### Electron affinity, minimum direct gap and ionisation energy for films with (110) faces

Calculations with HSE03 in VASP provided the electron affinity, minimum direct gap and ionisation energy for the 8 films with (110) faces in the following table. Structural relaxation preceded the calculations and was done with PBE.

| crystal | crystal structure | film | electron affinity (eV) | minimum direct gap (eV) | ionisation energy (eV) |
|---|---|---|---|---|---|
| InSb(110) | zinc blende | 18.8 Å | 4.130 | 0.6 | 4.8 |
| YScN2(110) | P4/mmm | 4.7 Å | 2.057 | 1.2 | 3.3 |
| Li3As(110) | Fm-3m | 15.2 Å | 2.679 | 1.6 | 4.3 |
| MgO(110) | rock salt | 4.5 Å | 2.949 | 2.3 | 5.3 |
| CdBiS2Br(110) | C2/m | 7.8 Å | 4.063 | 2.7 | 6.7 |
| BN(110) | zinc blende | 6.4 Å | 3.965 | 3.7 | 7.3 |
| RbKIBr(110) | P4/mmm | 3.5 Å | 1.534 | 4.7 | 6.2 |
| CsRbClF(110) | P4mm | 6.3 Å | 1.078 | 5.5 | 6.6 |

There is a tendency for the ionisation energy to be higher where the minimum direct gap is larger. Compared with CdBiS2Br(110), RbKIBr(110) has the larger minimum direct gap (4.7 eV against 2.7 eV), but its ionisation energy, 6.2 eV, is lower than the 6.7 eV of CdBiS2Br(110). An exception of the same kind is CsRbClF(110) compared with BN(110). Here CsRbClF(110) has the larger minimum direct gap (5.5 eV against 3.7 eV for BN(110)), and its ionisation energy is nevertheless lower (6.6 eV against 7.3 eV). Of all entries, CsRbClF(110) has the largest minimum direct gap (5.5 eV) and InSb(110) the smallest (0.6 eV).